Calculations with HSE06 in VASP give the minimum direct gap and ionisation energy of 14 films with (10-10) faces. The table collects the results. A prior relaxation with r2SCAN provided the crystal structures.

| crystal | crystal structure | film | minimum direct gap (eV) | ionisation energy (eV) |
|---|---|---|---|---|
| Li2SnF6(10-10) | P-31m | 8.7 Å | 7.9 | 10.6 |
| ScAl2GaO6(10-10) | P-3m1 | 10.9 Å | 4.0 | 7.1 |
| Al5GaN6(10-10) | P31m | 9.4 Å | 4.1 | 6.6 |
| CdS(10-10) | wurtzite | 10.7 Å | 2.5 | 6.5 |
| CdSe(10-10) | wurtzite | 7.6 Å | 2.2 | 6.3 |
| AlAs(10-10) | wurtzite | 3.5 Å | 3.3 | 6.2 |
| MgTe(10-10) | NiAs type | 10.9 Å | 2.4 | 6.1 |
| InN(10-10) | wurtzite | 15.3 Å | 0.8 | 5.7 |
| AlInCu2O4(10-10) | P-3m1 | 13.3 Å | 2.2 | 5.6 |
| SiC(10-10) | wurtzite | 16.0 Å, H-capped | 3.9 | 5.5 |
| InSb(10-10) | wurtzite | 8.0 Å | 1.3 | 5.0 |
| GaSb(10-10) | wurtzite | 7.5 Å | 1.3 | 4.9 |
| MgPb3S4(10-10) | R-3m | 3.5 Å | 1.1 | 4.9 |
| KSnAs(10-10) | P6_3mc | 3.6 Å | 1.3 | 4.6 |

On the whole, the minimum direct gap is larger where the ionisation energy is higher. This is a tendency, not a law. Not every pair follows this. CdSe(10-10) has an ionisation energy of 6.3 eV, and SiC(10-10) one of 5.5 eV. The minimum direct gap of CdSe(10-10) is smaller, however, at 2.2 eV compared with 3.9 eV. The mean minimum direct gap is 1.4 eV among the 3 crystals that contain indium. It is 3.1 eV among all other entries.